### Films with (111) faces: work function and mean nearest-neighbour distance

The table below lists the work function and mean nearest-neighbour distance of 6 films with (111) faces, all calculated with RPBE in Quantum ESPRESSO.

```
crystal     crystal structure                     film  work function (eV)  mean nearest-neighbour distance (Å)
Ag2Au(111)                  –   7 Å, Ag at the surface                 4.6                                 2.89
Au(111)                     –   7 Å, Au at the surface                 5.2                                 2.89
Ag(111)                   fcc                    7.2 Å                 4.2                                 2.97
ZrTa(111)                   –  10 Å, Ta at the surface                 4.5                                 2.99
ZrHf(111)                   –  10 Å, Hf at the surface                 4.3                                 3.08
Zr(111)                     –  10 Å, Zr at the surface                 4.1                                 3.13
```

Crystals with a larger work function tend to have a smaller mean nearest-neighbour distance, although the trend is not without exceptions. An exception is found in ZrTa(111) and Ag(111), where the crystal with the larger work function, ZrTa(111) (4.5 eV against 4.2 eV), has the larger mean nearest-neighbour distance, 2.99 Å against 2.97 Å.